Results: density of states near the Fermi level and work function for films that contain tungsten

The table below lists the density of states near the Fermi level and work function of 14 films that contain tungsten, which I calculated with PBEsol in CP2K 2026.2. I did not relax the structures with the method used for these numbers. They were relaxed with r2SCAN first.

```
crystal,crystal structure,film,DOS within 0.2 eV of the Fermi level (states/eV per atom),work function (eV)
TaW(110),Cmme,5.2 Å,1.22,4.3
Ti2WMoC4(010),C2/m,7.6 Å,0.52,4.2
V3Al2WC2(11-20),P3m1,5.8 Å,0.74,4.1
Ta3WN4(100),Imm2,7.3 Å,0.51,4.7
TaWMoSi6(100),Fmm2,9.1 Å,0.57,4.5
WMo2(010),Fmmm,4.4 Å,1.00,4.8
WSi2(110),I4/mmm,9.1 Å,0.48,4.4
WB3(10-10),R-3m,4.5 Å,0.37,5.4
NbWMo(010),Fmm2,4.5 Å,1.06,4.7
Ta2WMo2(010),Fmmm,6.9 Å,0.99,5.0
VWSi2Ge2(110),P4/mmm,4.6 Å,0.75,4.6
Nb5W2(100),I4/mmm,6.4 Å,1.18,4.0
Ta2WMoSi8(010),Cmm2,12.0 Å,0.44,4.4
WMo8(101),I4/mmm,8.9 Å,0.92,4.1
```

I see no clear relation between work function and density of states near the Fermi level in this table. I split the table: the 4 crystals that contain silicon average 0.56 states/eV per atom in density of states near the Fermi level, the remaining ones 0.85 states/eV per atom.